## Computed density of states near the Fermi level, shear modulus and band gap of selected crystals that contain thallium

Calculations with PBEsol in GPAW 26.7.0 were carried out for 9 crystals that contain thallium, and the resulting density of states near the Fermi level, shear modulus and band gap are collected below.

```
crystal                    DOS within 0.2 eV of the Fermi level (states/eV per atom)  shear modulus (GPa)  band gap (eV)
LuTlCu2 (Heusler)                                                              0.302                 39.1            0.0
Li2TlCd (F-43m)                                                                0.253                 19.6            0.0
CaTl3 (Cu3Au type)                                                             0.539                 16.3            0.0
LiTlGe (P6_3mc)                                                                0.177                 20.0            0.0
Lu3TlC (Pm-3m)                                                                 0.112                 80.1            0.0
Ca2LiTl (Heusler)                                                              0.495                 21.4            0.0
SrTl (CsCl type)                                                               0.560                 17.8            0.0
NaTl3 (Cu3Au type)                                                             0.511                  8.8            0.0
TlBiO3 (cubic perovskite)                                                      0.398                 57.6            0.0
```

On the whole, the density of states near the Fermi level is lower where the shear modulus is higher, although the tendency is not strict. An exception is seen for TlBiO3 and LiTlGe: TlBiO3 has the higher shear modulus of the two (57.6 GPa against 20.0 GPa), yet its density of states near the Fermi level is higher (0.398 states/eV per atom against 0.177 states/eV per atom). Another exception is given by Ca2LiTl and Li2TlCd. Although Ca2LiTl has a higher shear modulus than Li2TlCd, 21.4 GPa versus 19.6 GPa, a density of states near the Fermi level of 0.495 states/eV per atom is computed for it, which is higher than the 0.253 states/eV per atom of Li2TlCd. The shear modulus is highest for Lu3TlC, with 80.1 GPa, and lowest for NaTl3, with 8.8 GPa.